Using Quantum ESPRESSO with PBEsol, I obtained band gap and effective electron mass for 6 crystals of space group P-4m2. These are listed in the table. All structures used here had first been relaxed with PBE. Measured band gaps are usually larger than those calculated with PBEsol.

| crystal | band gap (eV) | electron mass (mₑ) |
|---|---|---|
| GaInP2 | 0.662 | 0.06 |
| MgZnSe2 | 1.602 | 0.13 |
| YGaN2 | 0.330 | 0.21 |
| HfGeO4 | 0.948 | 0.24 |
| ZrHfO4 | 4.222 | 0.88 |
| Ti2NiPtSi2 | 0.495 | 1.03 |

I see no clear relation between the band gap and the effective electron mass in this table. The largest value of effective electron mass in this set, 1.03 mₑ, is that of Ti2NiPtSi2. The smallest, 0.06 mₑ, is that of GaInP2.